Results for crystals that contain titanium: Fermi velocity, basal-plane Drude plasma energy and mean nearest-neighbour distance

The following table contains 15 crystals that contain titanium. For each, the Fermi velocity, basal-plane Drude plasma energy and mean nearest-neighbour distance were computed with r2SCAN in the unnamed code.

| crystal | structure | mean Fermi velocity (×10⁵ m/s) | basal-plane Drude plasma energy (eV) | mean nearest-neighbour distance (Å) |
|---|---|---|---|---|
| TiAl2Rh | P3m1 | 2.17 | 4.0 | 2.63 |
| TiAlIr | I4mm | 2.60 | 3.0 | 2.62 |
| TiTaAlRu | P4mm | 2.62 | 4.7 | 2.70 |
| TiIn2Ag | P3m1 | 2.87 | 3.5 | 2.94 |
| TiIrRuGe | P4mm | 2.94 | 4.2 | 2.63 |
| Ti2AlMo | P4/mmm | 3.80 | 4.5 | 2.73 |
| HfTiGe2 | P4/mmm | 4.06 | 2.6 | 2.65 |
| TiAg3 | P4/mmm | 4.07 | 5.6 | 2.85 |
| TiCuRuW | P4mm | 4.10 | 4.2 | 2.59 |
| TiAl2Ag | I-4m2 | 4.12 | 4.4 | 2.76 |
| TiNbAl2 | I4/mmm | 4.30 | 4.6 | 2.81 |
| TiTaAl2 | P4/mmm | 4.45 | 5.3 | 2.82 |
| TiTaAl2 | I4/mmm | 4.79 | 5.0 | 2.81 |
| TiGa2 | I4/mmm | 4.87 | 6.0 | 2.76 |
| ZrTiCN | R3m | 6.77 | 6.1 | 2.21 |

Of the crystals in the table, ZrTiCN has the highest basal-plane Drude plasma energy at 6.1 eV, and HfTiGe2 the lowest at 2.6 eV. As a rule, the crystals whose basal-plane Drude plasma energy is higher are also those whose Fermi velocity is higher. The tendency is not without exceptions.

The tendency does not hold for TiTaAlRu and TiCuRuW: with 4.7 eV the basal-plane Drude plasma energy of TiTaAlRu is higher than the 4.2 eV of TiCuRuW, while the Fermi velocity of TiTaAlRu, 2.62 ×10⁵ m/s, is lower than that of TiCuRuW, 4.10 ×10⁵ m/s. TiGa2 and ZrTiCN differ little in basal-plane Drude plasma energy, with 6.0 eV and 6.1 eV respectively, but considerably in Fermi velocity, with 4.87 ×10⁵ m/s and 6.77 ×10⁵ m/s.